## Crystals of space group R-3m, calculated degree of spin polarisation near the Fermi level and density

Calculated values of degree of spin polarisation near the Fermi level and density are given below for 6 crystals of space group R-3m. All calculations used PBE and were run in the unnamed code.

```
crystal  degree of spin polarisation (%)  density (g/cm³)
Co2Au3                              73.9            15.18
Ni3Ru                               35.5             9.75
Co2Ag3                              68.7             9.63
Co2Cu3                              60.9             8.88
FeNi                                60.9             8.39
MnAl2B6                             81.6             3.96
```

The degree of spin polarisation near the Fermi level ranges from 35.5 % for Ni3Ru to 81.6 % for MnAl2B6. The density shows no clear dependence on the degree of spin polarisation near the Fermi level in these results.